**Calculated effective hole mass, volume per atom and effective electron mass for crystals of 5 elements**

Listed here are 10 crystals of 5 elements together with their effective hole mass, volume per atom and effective electron mass. The values come from PBEsol calculations run in GPAW.

```json
[
  {"crystal": "ZnBe3Cd2Te3Se3 (P31m)", "hole mass (mₑ)": 0.30, "volume per atom (Å³)": 23.943, "electron mass (mₑ)": 0.14},
  {"crystal": "ZnCu2SiSe3S (P1)", "hole mass (mₑ)": 0.34, "volume per atom (Å³)": 20.003, "electron mass (mₑ)": 0.12},
  {"crystal": "AlGaIn2SeS3 (Pm)", "hole mass (mₑ)": 0.48, "volume per atom (Å³)": 21.883, "electron mass (mₑ)": 0.36},
  {"crystal": "Mg2ZnCdS3O (Pm)", "hole mass (mₑ)": 0.62, "volume per atom (Å³)": 19.493, "electron mass (mₑ)": 0.21},
  {"crystal": "CsRbSnIBr5 (Imm2)", "hole mass (mₑ)": 0.86, "volume per atom (Å³)": 35.893, "electron mass (mₑ)": 0.29},
  {"crystal": "Rb2Ti2Ag2PN3 (Fmm2)", "hole mass (mₑ)": 0.99, "volume per atom (Å³)": 20.356, "electron mass (mₑ)": 0.51},
  {"crystal": "ZrSiGePbO8 (P2)", "hole mass (mₑ)": 1.30, "volume per atom (Å³)": 10.660, "electron mass (mₑ)": 0.36},
  {"crystal": "BaSrZrTiO6 (Pmm2)", "hole mass (mₑ)": 1.30, "volume per atom (Å³)": 13.386, "electron mass (mₑ)": 0.61},
  {"crystal": "TiSi2Ge4SnO16 (Pmm2)", "hole mass (mₑ)": 1.38, "volume per atom (Å³)": 9.536, "electron mass (mₑ)": 1.09},
  {"crystal": "HfTiSiSnO8 (Pmmm)", "hole mass (mₑ)": 2.17, "volume per atom (Å³)": 10.895, "electron mass (mₑ)": 0.81}
]
```

The volume per atom ranges from 9.536 Å³ for TiSi2Ge4SnO16 to 35.893 Å³ for CsRbSnIBr5. Crystals with a larger effective hole mass tend to have a smaller volume per atom. The trend does not hold for CsRbSnIBr5 and ZnCu2SiSe3S. Although CsRbSnIBr5 has a larger effective hole mass (0.86 mₑ versus 0.34 mₑ), its volume per atom is larger, at 35.893 Å³ compared with 20.003 Å³. The mean volume per atom is 12.794 Å³ among the 5 crystals that contain oxygen and 24.416 Å³ among those that do not.